The minimum direct gaps shown here were calculated for 11 crystals that contain arsenic with CP2K at the PBEsol level. Before these calculations, the structures were relaxed with r2SCAN. The mean atomic mass is not a calculated result. It follows from the chemical formula.

| crystal | mean atomic mass (u) | minimum direct gap (eV) |
|---|---|---|
| LaAl2AsO6 (R32) | 36 | 1.14 |
| InAsO4 (P3_121) | 42 | 2.46 |
| SrBiAsO6 (P312) | 52 | 2.05 |
| Ga2AsP (P3m1) | 61 | 0.84 |
| ZnSnAsP (I2_12_12_1) | 72 | 0.32 |
| Al2SbAs (P3m1) | 63 | 0.24 |
| Al3InSb3As (Cm) | 79 | 0.29 |
| InPbAsSe (R3m) | 119 | 0.59 |
| CaInAsSe (R3m) | 77 | 0.34 |
| AlBAs2 (I2_12_12_1) | 47 | 0.82 |
| AlAs (zinc blende) | 51 | 1.90 |

The minimum direct gap ranges from 0.24 eV for Al2SbAs to 2.46 eV for InAsO4. Crystals with larger minimum direct gaps mostly have lower mean atomic masses. InPbAsSe and Al2SbAs go against this. InPbAsSe has the larger minimum direct gap (0.59 eV against 0.24 eV), yet its mean atomic mass, 119 u, is higher than that of Al2SbAs, 63 u. The tendency likewise fails for SrBiAsO6 and LaAl2AsO6. With 2.05 eV against 1.14 eV, SrBiAsO6 has the larger minimum direct gap, while its mean atomic mass (52 u) is higher than that of LaAl2AsO6 (36 u). Crystals that contain oxygen, 3 in number, average 1.88 eV in minimum direct gap, compared with 0.67 eV for the rest.

Whether every crystal listed here can actually be made is not settled by these calculations. Some of them are known only on paper.